I ran PET-OMat-S calculations in UPET for 12 crystals of space group P-3m1 that contain carbon, and the table gives their volume per atom and maximum zone-centre phonon frequency without LO shift.

\begin{tabular}{lrr}
\hline
crystal & volume per atom (Å³) & max. phonon at Γ, no LO shift (cm⁻¹) \\
\hline
Cs2PdC2 & 30.386 & 1829.14 \\
K2PtC2 & 24.595 & 1825.91 \\
Ti3Al2W3C4 & 12.469 & 672.29 \\
ZrTa5C6 & 11.486 & 668.14 \\
Ta5VC4 & 13.028 & 658.77 \\
Cr2W4CN & 12.775 & 658.37 \\
Ti4Nb2CN & 14.290 & 641.08 \\
Hf4In2CN & 17.369 & 611.21 \\
Cr4Sn2CN & 12.967 & 610.49 \\
TaAl5Si2C4 & 12.218 & 602.85 \\
Ti4Cr2CN & 12.757 & 596.43 \\
Zr4In2CN & 18.091 & 570.99 \\
\hline
\end{tabular}

In this table, the maximum zone-centre phonon frequency without LO shift and the volume per atom show no clear relation. The mean maximum zone-centre phonon frequency without LO shift is 614.76 cm⁻¹ for the 6 crystals that contain nitrogen and 1042.85 cm⁻¹ for all other crystals in the table.